## Volume per atom and density of crystals with the hcp structure

Here we have 16 crystals with the hcp structure, and for each one the table lists the volume per atom and density, which we calculated with LDA in VASP.

| crystal | volume per atom (Å³) | density (g/cm³) |
|---|---|---|
| I | 33.39 | 6.3 |
| W | 15.83 | 19.3 |
| Ru | 13.12 | 12.8 |
| Al | 15.94 | 2.8 |
| Sn | 25.57 | 7.7 |
| As | 18.14 | 6.9 |
| Lu | 26.09 | 11.1 |
| Gd | 29.00 | 9.0 |
| Tl | 27.32 | 12.4 |
| Ba | 54.44 | 4.2 |
| Sb | 25.75 | 7.9 |
| Li | 18.79 | 0.6 |
| Se | 20.63 | 6.4 |
| Rh | 13.28 | 12.9 |
| C | 6.50 | 3.1 |
| Mn | 10.06 | 9.1 |

The volume per atom spans from 6.50 Å³ for C up to 54.44 Å³ for Ba. So here the volume per atom doesn't follow the density in any obvious way. Here is the rule we rely on: mean atomic mass divided by volume per atom gives the density. In units of u and Å³, a factor of 1.6605 turns that into g/cm³.